### Crystals of space group R3m: Young's modulus, mean nearest-neighbour distance, elastic constant C33 and minimum optical phonon frequency

We look at 14 crystals of space group R3m. Their Young's modulus, mean nearest-neighbour distance, elastic constant C33 and minimum optical phonon frequency were calculated with SevenNet-0. The code was SevenNet.

```
crystal	Young's modulus (GPa)	mean nearest-neighbour distance (Å)	C33 (GPa)	min. optical phonon at Γ (cm⁻¹)
Fe2Co2Ni	135.0	2.49	348	62.86
Zn5Te4Se	44.1	2.62	77	27.75
HfTiC2	88.7	2.08	193	104.55
TiSiC2	183.5	1.94	282	163.95
Ga7Sb2P5	61.8	2.40	107	25.52
Si2Sn2C	41.3	2.27	106	32.50
Si3SnC4	44.7	1.83	65	41.56
MgInAsSe	46.7	2.63	74	54.19
TiMoCN	163.2	2.12	311	45.36
In2SbP	32.1	2.65	63	42.71
ZrHfAl4C5	256.6	2.09	311	89.35
Ga7As2P5	76.0	2.39	121	32.98
AlAuTe2	23.4	2.66	64	33.89
LiZn5O3F5	77.8	2.01	142	67.79
```

The highest elastic constant C33 in the table belongs to Fe2Co2Ni. The lowest belongs to In2SbP. Crystals with a higher Young's modulus mostly have a higher elastic constant C33 as well. The tendency does not hold for TiSiC2 and Fe2Co2Ni. The Young's modulus is 183.5 GPa for TiSiC2 and 135.0 GPa for Fe2Co2Ni. The elastic constant C33 is 282 GPa for TiSiC2 and 348 GPa for Fe2Co2Ni, so lower for TiSiC2. Compare also Si3SnC4 with Si2Sn2C. The Young's modulus is higher for Si3SnC4 (44.7 GPa) than for Si2Sn2C (41.3 GPa). The elastic constant C33 of Si3SnC4 (65 GPa) is nevertheless lower than that of Si2Sn2C (106 GPa). Split the table in two. The 3 crystals that contain titanium have a mean elastic constant C33 of 262 GPa. The rest have a mean of 134 GPa.